Calculated surface energy, electron affinity and band gap of films that contain oxygen

This table holds calculated surface energy, electron affinity and band gap for 9 films that contain oxygen. I ran the calculations in SIESTA at the LDA level.

| crystal | crystal structure | film | surface energy (J/m²) | electron affinity (eV) | band gap (eV) |
|---|---|---|---|---|---|
| MgO(001) | rock salt | 10.5 Å | 1.27 | 1.31 | 4.06 |
| HfO2(100) | P4_2/nmc | 7.1 Å | 1.52 | 2.35 | 3.63 |
| ZrHfO4(100) | Pmmn | 3.5 Å | 1.31 | 2.62 | 3.56 |
| MgZnO2(110) | P4/mmm | 4.2 Å | 1.23 | 3.10 | 1.59 |
| TaAlO4(100) | I-4m2 | 3.8 Å | 1.12 | 3.83 | 4.11 |
| MgGeO3(001) | Pnma | 5.0 Å | 1.58 | 4.25 | 2.12 |
| Ag2O(111) | Pn-3m | 8.0 Å | 0.80 | 4.74 | 0.64 |
| TaVO5(010) | P2_1/m | 7.4 Å | 0.76 | 5.15 | 1.60 |
| SnO2(001) | Pbcn | 10.6 Å | 1.85 | 7.00 | 0.50 |

As a rule, the electron affinity falls as the band gap rises in this table, though not in every case. One deviation concerns TaAlO4(100) and HfO2(100): with 4.11 eV against 3.63 eV, TaAlO4(100) has the larger band gap, yet its electron affinity, 3.83 eV, is larger than the 2.35 eV of HfO2(100). Of the crystals listed, SnO2(001) has the largest electron affinity (7.00 eV) and MgO(001) the smallest electron affinity (1.31 eV).